**Computed values for crystals of four elements: Poisson's ratio, longitudinal speed of sound and mean nearest-neighbour distance**

The table below lists the calculated Poisson's ratio, longitudinal speed of sound and mean nearest-neighbour distance of 6 crystals of four elements, obtained with PBEsol in the unnamed code.

| crystal | structure | Poisson's ratio | longitudinal speed of sound (km/s) | mean nearest-neighbour distance (Å) |
|---|---|---|---|---|
| Sn6Te2Se3S | P3m1 | 0.25 | 3.894 | 2.99 |
| VCrCN | P4/mmm | 0.26 | 9.009 | 2.02 |
| Na4Zn3HgAs4 | I-42m | 0.30 | 3.543 | 2.73 |
| LuScV2O8 | I-4m2 | 0.34 | 6.593 | 1.78 |
| Mn3Fe6SiGe2 | Immm | 0.37 | 6.370 | 2.39 |
| TiMo2SiC4 | P3m1 | 0.38 | 7.213 | 1.97 |

The largest mean nearest-neighbour distance in the table belongs to Sn6Te2Se3S (2.99 Å), and the smallest to LuScV2O8 (1.78 Å). The longitudinal speed of sound and the mean nearest-neighbour distance tend to run counter to each other, with a higher longitudinal speed of sound generally accompanied by a smaller mean nearest-neighbour distance. Not every crystal follows this pattern. Compare VCrCN and LuScV2O8, whose longitudinal speed of sound values are 9.009 km/s and 6.593 km/s, respectively. Although the longitudinal speed of sound of VCrCN is higher, its mean nearest-neighbour distance (2.02 Å) is larger than that of LuScV2O8 (1.78 Å).